Listed here are 10 crystals of two elements and their Poisson's ratio, shear modulus and formation energy, each value calculated by UPET with PET-OMat-S.

```
crystal    structure  Poisson's ratio  shear modulus (GPa)  formation energy (eV/atom)
TaAl12          Im-3           0.3150                 35.1                       −0.07
Fe2Ir7         P-31m           0.0205                170.8                       −0.02
TaC      zinc blende           0.3789                 57.9                       −0.11
CaIr2    cubic Laves           0.3343                 62.0                       −0.46
SiC        NiAs type           0.2669                137.5                        0.52
CoRh            Cmcm           0.2651                 93.3                        0.05
ZrZn       CsCl type           0.3362                 38.4                       −0.29
CoRh          P4/nmm           0.2272                115.9                        0.05
La3Ni2           R-3           0.4250                  6.8                       −0.26
Co7Ru           Cmm2           0.2372                 98.8                        0.07
```

Formation energy spans from −0.46 eV/atom for CaIr2 to 0.52 eV/atom for SiC. On the whole, formation energy runs against Poisson's ratio: the higher the Poisson's ratio, the lower the formation energy, with exceptions. One exception: the Poisson's ratio of SiC is higher than that of Fe2Ir7, 0.2669 against 0.0205, yet its formation energy, 0.52 eV/atom, is higher than −0.02 eV/atom. Poisson's ratio is almost the same for SiC and CoRh (Cmcm), 0.2669 and 0.2651, while formation energy differs clearly: 0.52 eV/atom against 0.05 eV/atom.